## Notes on crystals of space group C2/m that contain oxygen: volume per atom and band gap

Below you find the volume per atom and band gap for 11 crystals of space group C2/m that contain oxygen. The numbers are calculated values. We used PBE+D3(BJ) in CP2K. No calculation is behind the mean atomic mass. You can read it off the formula.

| crystal | volume per atom (Å³) | mean atomic mass (u) | band gap (eV) |
|---|---|---|---|
| Bi4AsBrO4 | 19.52 | 105.5 | 0.0 |
| CdCu2SnO4 | 14.45 | 52.8 | 0.0 |
| Zn2Sn3O8 | 12.85 | 47.3 | 1.2 |
| Bi4PBrO4 | 19.32 | 101.1 | 0.2 |
| Bi4SbBrO4 | 20.46 | 110.2 | 0.0 |
| In2Ge2O7 | 13.41 | 44.3 | 1.7 |
| BaCa3O4 | 15.94 | 40.2 | 2.9 |
| BaBiO3 | 17.18 | 78.9 | 0.0 |
| Mg2As2O7 | 12.21 | 28.2 | 2.9 |
| Mg2P2O7 | 10.95 | 20.2 | 5.2 |
| Li2ZnGeO4 | 9.06 | 27.0 | 2.4 |

Compare the volume per atom with the mean atomic mass. On the whole, a larger volume per atom comes with a higher mean atomic mass. The tendency does not always hold. For BaCa3O4 the volume per atom is 15.94 Å³, for Zn2Sn3O8 it is 12.85 Å³. The mean atomic mass of BaCa3O4 is 40.2 u, which is lower than the 47.3 u of Zn2Sn3O8.